# Mean nearest-neighbour distance, band gap and density of crystals that contain chlorine

Table below has 15 crystals that contain chlorine. Columns: mean nearest-neighbour distance, band gap and density. All values calculated with PBE in GPAW.

| crystal | structure | mean nearest-neighbour distance (Å) | band gap (eV) | density (g/cm³) |
|---|---|---|---|---|
| CsRbSr2Cl6 | Amm2 | 3.002 | 5.2 | 2.93 |
| Cs3RbCl4 | Cmmm | 3.557 | 4.9 | 3.64 |
| BaCl2 | P-62m | 3.178 | 4.6 | 3.82 |
| K6CdCl8 | Fm-3m | 2.939 | 4.1 | 2.10 |
| Cs4HCl2F | Cmmm | 3.139 | 3.5 | 3.74 |
| KCdCl3 | cubic perovskite | 2.838 | 1.8 | 2.97 |
| K2PdCl6 | Fm-3m | 2.603 | 1.1 | 2.71 |
| In2ICl | P4/mmm | 3.398 | 1.0 | 4.12 |
| Mn2BiCl | P-6m2 | 2.841 | 0.3 | 6.20 |
| PdPtCl8 | Imm2 | 2.326 | 0.0 | 4.05 |
| CdHgAsCl | P3m1 | 2.640 | 0.0 | 5.58 |
| HfNbCl6 | Fm-3m | 2.461 | 0.0 | 3.36 |
| MgCuPCl | I-4m2 | 2.498 | 0.0 | 3.40 |
| CsScCl3 | cubic perovskite | 2.801 | 0.0 | 3.41 |
| Sn2NCl | R-3m | 2.657 | 0.0 | 5.70 |

Trend: larger mean nearest-neighbour distance, larger band gap. It holds for most rows, not all. In2ICl and K6CdCl8 go against this. Mean nearest-neighbour distance: 3.398 Å for In2ICl, 2.939 Å for K6CdCl8. Band gap: 1.0 eV for In2ICl, 4.1 eV for K6CdCl8. So In2ICl has the larger mean nearest-neighbour distance but the smaller band gap. 4 crystals contain caesium. Their mean band gap is 3.4 eV. The others average 1.2 eV.